For 16 crystals that contain aluminium, the formation energy and mean nearest-neighbour distance listed here were obtained from calculations with r2SCAN+rVV10, carried out in the unnamed plane-wave code. The values of mean atomic mass are taken from the formula of each crystal and were not calculated.

\begin{tabular}{lrrrr}
\hline
crystal & structure & mean atomic mass (u) & formation energy (eV/atom) & mean nearest-neighbour distance (Å) \\
\hline
NbAlRh2 & P4/mmm & 81.4 & -0.831 & 2.616 \\
Ti2AlW & P4/mmm & 76.6 & -0.297 & 2.731 \\
SrAlGaSe4 & P4/nbm & 71.5 & -1.345 & 2.523 \\
Al3NiCuIr & Cmcm & 65.9 & -0.465 & 2.464 \\
Al8NiAg7 & Pm-3m & 64.4 & 0.003 & 2.660 \\
Al5Ir & I4/mcm & 54.5 & -0.473 & 2.560 \\
AlGaIn4N6 & Cm & 53.3 & -0.457 & 2.028 \\
AlNiCu2 & Heusler & 53.2 & -0.213 & 2.469 \\
Al3NiCuRu & Amm2 & 50.7 & -0.382 & 2.451 \\
AlWO4 & C2/m & 45.8 & -2.760 & 1.891 \\
CaHfAl2O6 & P4/mmm & 36.9 & -3.264 & 1.958 \\
V2AlN & P6\_3/mmc & 35.7 & -0.923 & 2.169 \\
Al5Co & I4/mcm & 32.3 & -0.229 & 2.485 \\
Al2S3 & R-3c & 30.0 & -1.304 & 2.370 \\
Sc3AlN4 & Pmmm & 27.2 & -1.987 & 2.160 \\
MnAl2FeF10 & C2/m & 25.3 & -3.350 & 1.817 \\
\hline
\end{tabular}

In general, a higher mean atomic mass is accompanied by a larger mean nearest-neighbour distance, though the relation is not strict. An exception is found in AlGaIn4N6 and Al5Co. The mean atomic mass of AlGaIn4N6 is higher (53.3 u against 32.3 u), but its mean nearest-neighbour distance, at 2.028 Å, is smaller than that of Al5Co, at 2.485 Å. A further exception is found in AlWO4 and Al2S3: AlWO4 has the higher mean atomic mass (45.8 u against 30.0 u), yet its mean nearest-neighbour distance (1.891 Å) is smaller than that of Al2S3 (2.370 Å).